**Calculated distance to the site's neighbours and change in volume per atom of point defects in crystals that contain sulfur**

The table lists distance to the site's neighbours and change in volume per atom for 12 point defects in crystals that contain sulfur. All values were calculated with r2SCAN in VASP 6.6.1.

```
crystal    crystal structure                      defect  mean distance to neighbours (Å)  change in volume (%)
ZnHgS2                    P2                     16.7% I                           2.9903                 9.228
SnPb3S4               P4/mmm                      25% Bi                           3.0848                 6.814
Zn3SeS2                   Cm                      25% Sb                           2.6058                 5.927
PtS                   P4_2/m                    12.5% Bi                           2.6917                 5.533
HgS              zinc blende                    12.5% Pb                           2.7788                 4.062
MgS                rock salt  Sb-doped, cell of 54 atoms                           2.7688                 1.987
MgZnCd2S4                 Pm                    6.25% Cl                           2.6782                 1.710
CoSbS                  P2_13                      25% Ni                           2.4663                 1.308
Al2CS                    R3m                    14.3% As                           2.3800                 1.301
AlInS3              P6_3/mmc                    12.5% Sn                           2.7249                 0.461
Ti4TeS3                P-6m2                     6.25% W                           2.4674                -0.403
Cd3HgS4                P-43m  Au-doped, cell of 32 atoms                           2.4769                -0.858
```

Where the change in volume per atom is larger, the distance to the site's neighbours is usually larger as well. The trend is not followed by Zn3SeS2 with 25% Sb and Sb-doped MgS. The change in volume per atom of Zn3SeS2 with 25% Sb is larger (5.927 %, against 1.987 % for Sb-doped MgS), while the distance to the site's neighbours of Zn3SeS2 with 25% Sb, at 2.6058 Å, is smaller than the 2.7688 Å of Sb-doped MgS. The distance to the site's neighbours ranges from 2.3800 Å for Al2CS with 14.3% As to 3.0848 Å for SnPb3S4 with 25% Bi.